Calculated minimum direct gaps of crystals that contain tellurium

Below are 9 crystals that contain tellurium. The minimum direct gaps in the table come from PBE+D3(BJ) calculations run in VASP. These runs start from structures that had already been relaxed with PBE. The mean atomic mass is given by the composition, so it does not come out of the calculations.

\begin{tabular}{lrrr}
\hline
crystal & structure & minimum direct gap (eV) & mean atomic mass (u) \\
\hline
CdTe & zinc blende & 0.61 & 120 \\
Zn3Cd5Te8 & Cm & 0.69 & 111 \\
Cd2TeSe & P3m1 & 0.20 & 108 \\
InBiTeS2 & Imm2 & 1.43 & 103 \\
Cd5Te2SeS2 & I-4m2 & 0.39 & 96 \\
K3GaTe3 & P2\_1/c & 1.74 & 81 \\
Mg4CdTe4S & Imm2 & 1.63 & 75 \\
SrCaTeS & R3m & 2.29 & 72 \\
Be4CdTe4S & Imm2 & 2.33 & 69 \\
\hline
\end{tabular}

Be4CdTe4S has the largest minimum direct gap in the table at 2.33 eV, and Cd2TeSe the smallest minimum direct gap at 0.20 eV. The mean atomic mass and the minimum direct gap tend to move in opposite directions in this table.

The trend breaks for CdTe and Cd2TeSe. Although CdTe has the higher mean atomic mass of the two (120 u and 108 u), its minimum direct gap is larger, at 0.61 eV against 0.20 eV. For the 6 crystals that contain cadmium, the mean minimum direct gap comes to 0.97 eV, compared with 1.82 eV for all other entries.